Table of maximum gap near the Fermi level, distance to the site's neighbours and maximum atomic spin moment for point defects in crystals that contain magnesium

Using VASP with PBEsol, maximum gap near the Fermi level, distance to the site's neighbours and maximum atomic spin moment were computed for 8 point defects in crystals that contain magnesium, and these values make up the table below.

| crystal | crystal structure | defect | max. gap near the Fermi level (eV) | mean distance to neighbours (Å) | max. spin moment of an atom (μB) |
|---|---|---|---|---|---|
| MgZn3Cl8 | P1 | S-doped, cell of 24 atoms | 3.099 | 2.2629 | 0.5 |
| MgS | wurtzite | 6.25% As | 2.136 | 2.5925 | 0.3 |
| Mg4Te3Se | P-4m2 | P-doped, cell of 32 atoms | 1.755 | 2.5517 | 0.3 |
| MgZnO2 | Pm | N-doped, cell of 24 atoms | 1.743 | 2.1132 | 0.3 |
| Mg2SiSnN4 | I-4 | In-doped, cell of 32 atoms | 1.698 | 2.1088 | 0.1 |
| Mg3Zn2O5 | C2/m | Cu-doped, cell of 30 atoms | 1.540 | 2.1298 | 0.6 |
| Mg2Zn3O5 | Cm | 16.7% Au | 0.871 | 2.2405 | 0.3 |
| MgGeN2 | P3m1 | Fe-doped, +2% biaxial strain in the (0001) plane, cell of 36 atoms | 0.231 | 1.7230 | 2.8 |

Next, set distance to the site's neighbours against maximum gap near the Fermi level. On the whole, the crystals with a larger distance to the site's neighbours are those with a larger maximum gap near the Fermi level. Mg2Zn3O5 with 16.7% Au runs against this trend. Its distance to the site's neighbours is larger than that of N-doped MgZnO2 (2.2405 Å against 2.1132 Å), yet its maximum gap near the Fermi level is smaller (0.871 eV against 1.743 eV).